**Computed density and volume per atom of crystals of space group Pm-3m that contain carbon**

For 8 crystals of space group Pm-3m that contain carbon, the density and volume per atom were calculated with PBE using VASP, and the results are collected in the table. The mean atomic mass in the table was not a result of the calculations but followed from the formula of each crystal.

\begin{tabular}{lrrr}
\hline
crystal & density (g/cm³) & volume per atom (Å³) & mean atomic mass (u) \\
\hline
Bi4C & 10.60 & 26.58 & 169.6 \\
Lu4C3 & 10.38 & 16.81 & 105.1 \\
Ru3TeC & 10.39 & 14.16 & 88.6 \\
Ba2C3 & 4.44 & 23.23 & 62.1 \\
KCu3C & 5.55 & 14.46 & 48.3 \\
Zr3TiC4 & 6.17 & 12.43 & 46.2 \\
Nb2C3 & 5.62 & 13.12 & 44.4 \\
Be2C3 & 2.10 & 8.55 & 10.8 \\
\hline
\end{tabular}

Across the table, the volume per atom was generally larger for crystals whose mean atomic mass was higher. Lu4C3 did not follow this tendency. Its mean atomic mass was higher than that of Ba2C3 (105.1 u against 62.1 u), yet its volume per atom was smaller, at 16.81 Å³ against 23.23 Å³.